### Computed density of states near the Fermi level and Fermi velocity for a set of crystals that contain cadmium

Calculations with WC in FLEUR MaX-R8.1 gave the density of states near the Fermi level and Fermi velocity of 10 crystals that contain cadmium, which the table reports. The crystal structures were relaxed beforehand with PBE. The column of mean atomic mass is derived from the formula alone.

| crystal | structure | DOS within 0.2 eV of the Fermi level (states/eV per atom) | mean Fermi velocity (×10⁵ m/s) | mean atomic mass (u) |
|---|---|---|---|---|
| LiMgCd | half-Heusler | 0.511 | 9.08 | 47.88 |
| LiCd | Fd-3m | 0.341 | 10.03 | 59.67 |
| Li2CdPb | Heusler | 0.341 | 10.45 | 83.37 |
| Cd2AsCl | R-3m | 0.211 | 5.67 | 83.80 |
| Cd2TeS | P4/mmm | 0.244 | 4.97 | 96.12 |
| YCd2 | P6/mmm | 0.723 | 5.33 | 104.58 |
| CdSnTeSe | R3m | 0.159 | 4.88 | 109.42 |
| La2GaCd | Amm2 | 1.045 | 2.44 | 114.99 |
| La2CdGe | Amm2 | 1.129 | 1.99 | 115.72 |
| La2CdSn | Amm2 | 1.330 | 1.82 | 127.23 |

- The Fermi velocity and the mean atomic mass tend to move in opposite directions: where the Fermi velocity is higher, the mean atomic mass is mostly lower.
- The tendency does not hold for Li2CdPb compared with LiMgCd. Although the Fermi velocity of Li2CdPb is higher, at 10.45 ×10⁵ m/s against 9.08 ×10⁵ m/s, its mean atomic mass of 83.37 u is higher than the 47.88 u of LiMgCd.
- In the table, the Fermi velocity of Li2CdPb (10.45 ×10⁵ m/s) is the highest, and that of La2CdSn (1.82 ×10⁵ m/s) the lowest.